### Calculated values of mean nearest-neighbour distance, electron affinity, ionisation energy and band gap for films that contain caesium

Using GPAW 26.7.0, PBEsol calculations were carried out for 11 films that contain caesium. The table holds their calculated mean nearest-neighbour distance, electron affinity, ionisation energy and band gap.

| crystal | crystal structure | film | mean nearest-neighbour distance (Å) | electron affinity (eV) | ionisation energy (eV) | band gap (eV) |
|---|---|---|---|---|---|---|
| CsLaCdN2(100) | Cmc2_1 | 3.7 Å | 2.254 | 1.4 | 2.045 | 0.7 |
| CsInTe3(010) | P2_1/c | 19.9 Å | 2.990 | 3.2 | 4.272 | 1.1 |
| Cs2NaScI6(110) | Fm-3m | 12.6 Å | 3.087 | 3.7 | 5.704 | 2.0 |
| CsLiS(11-20) | P6_3/mmc | 4.3 Å | 2.592 | 1.4 | 3.400 | 2.0 |
| Cs2NaInCl6(110) | Fm-3m | 7.4 Å | 2.725 | 3.6 | 6.862 | 3.3 |
| Cs5I2Cl3(110) | – | 14 Å, I at the surface | 3.530 | 1.7 | 5.038 | 3.3 |
| CsTlCl2(001) | – | 14 Å, Tl at the surface | 3.109 | 2.8 | 6.167 | 3.4 |
| CsBiF6(11-20) | R-3 | 4.0 Å | 2.132 | 5.8 | 9.393 | 3.6 |
| Cs2RbI3(110) | I4/mmm | 7.5 Å | 3.675 | 1.5 | 5.511 | 4.0 |
| Cs2HfCl6(111) | Fm-3m | 17.9 Å | 2.704 | 2.7 | 6.806 | 4.1 |
| CsF(110) | rock salt | 12.8 Å | 2.846 | 0.7 | 5.166 | 4.4 |

Across the table, the electron affinity ranged from 0.7 eV for CsF(110) to 5.8 eV for CsBiF6(11-20). A higher ionisation energy tended to go with a larger electron affinity. Cs2RbI3(110) and CsInTe3(010) went against this tendency. Cs2RbI3(110) had the higher ionisation energy (5.511 eV against 4.272 eV), yet its electron affinity (1.5 eV) was smaller than that of CsInTe3(010) (3.2 eV). Cs2HfCl6(111) and Cs2NaScI6(110) did not follow the tendency either. Although Cs2HfCl6(111) had the higher ionisation energy, 6.806 eV to 5.704 eV, its electron affinity of 2.7 eV was smaller than the 3.7 eV found for Cs2NaScI6(110).